# Calculated values: transverse speed of sound, Poisson's ratio and bulk modulus of crystals of three elements

Below are 8 crystals of three elements with their transverse speed of sound, Poisson's ratio and bulk modulus. The values come from calculations with MACE-MPA-0+D3(BJ), run in MACE 0.3.16.

```
crystal     structure  transverse speed of sound (km/s)  Poisson's ratio  bulk modulus (GPa)
SnSiO4         C222_1                             1.923             0.01                 9.4
Ga3InO6            Cm                             2.944             0.25                86.8
SiSnC2          P-4m2                             3.982             0.27               155.4
ScAl3O6            R3                             5.415             0.27               212.1
BeSnS2             Cm                             2.255             0.28                39.4
TiNiGe   half-Heusler                             3.221             0.30               149.1
TaNbN2           Imm2                             3.741             0.31               384.8
NaAgCl2        P4/mmm                             1.777             0.35                35.9
```

The Poisson's ratio and the bulk modulus show no clear relation here. The mean Poisson's ratio is 0.18 for the 3 crystals that contain oxygen and 0.30 for the rest. NaAgCl2 has the highest Poisson's ratio in the table, 0.35. SnSiO4 has the lowest Poisson's ratio, 0.01.